The table below lists 6 crystals that contain silver with their elastic constant C11 and maximum atomic spin moment, all of them calculated with PBEsol in VASP.

| crystal | C11 (GPa) | max. spin moment of an atom (μB) |
|---|---|---|
| GdAg (CsCl type) | 90 | 6.834 |
| MnAg3 (Cu3Au type) | 131 | 4.034 |
| Fe3Ag (Cu3Au type) | 213 | 2.506 |
| Co2NiAg (P4/mmm) | 256 | 1.726 |
| NiAg2Ru (Heusler) | 161 | 1.555 |
| AlCo2Ag (P4/mmm) | 238 | 1.077 |

On the whole, the larger the maximum atomic spin moment, the lower the elastic constant C11, as a rule rather than without fail. An exception is Fe3Ag: its maximum atomic spin moment is larger than that of NiAg2Ru (2.506 μB against 1.555 μB), yet its elastic constant C11 is higher (213 GPa against 161 GPa). Co2NiAg comes out with the highest elastic constant C11 in the table, 256 GPa, while GdAg has the lowest, 90 GPa.